# Formation energy, minimum optical phonon frequency and maximum zone-centre phonon frequency without LO shift computed for a set of crystals that contain zirconium

For this entry we calculated the formation energy, minimum optical phonon frequency and maximum zone-centre phonon frequency without LO shift of 11 crystals that contain zirconium, using MACE-MPA-0+D3(BJ) as implemented in MACE.

```
crystal             formation energy (eV/atom)  min. optical phonon at Γ (cm⁻¹)  max. phonon at Γ, no LO shift (cm⁻¹)
ZrAl2PbO6 (P4/mmm)                      -2.712                          -223.42                                849.67
Zr3GeO8 (Cmmm)                          -3.064                            63.59                                755.61
ZrHfSn2O8 (Cmm2)                        -2.747                            99.31                                752.01
Zr3GeO8 (P-4m2)                         -3.007                          -151.60                                659.72
Zr3TiSe2O6 (Pm)                         -2.755                          -139.05                                648.28
ZrTiO4 (I-4m2)                          -3.336                          -145.74                                615.34
ZrHfTi2S8 (Pm)                          -1.471                            76.15                                344.82
Zr3HfS8 (Amm2)                          -1.461                            50.24                                339.22
ZrPtS4 (P-3m1)                          -1.022                            28.15                                330.64
ZrTiP2Cl2 (Pm)                          -1.069                            83.21                                329.59
ZrSnS4 (P2/m)                           -1.050                            61.34                                323.05
```

On the whole, the maximum zone-centre phonon frequency without LO shift goes down as the formation energy goes up. Expect some exceptions. An exception to watch for is ZrAl2PbO6. Its formation energy of -2.712 eV/atom is above the -3.336 eV/atom of ZrTiO4, and still its maximum zone-centre phonon frequency without LO shift (849.67 cm⁻¹) is higher than that of ZrTiO4 (615.34 cm⁻¹). The mean formation energy is -2.937 eV/atom among the 6 crystals that contain oxygen and -1.215 eV/atom among the rest.

Read the minus signs in the frequency column as imaginary frequencies. A structure that shows one is not stable in this form, however reasonable it looks otherwise.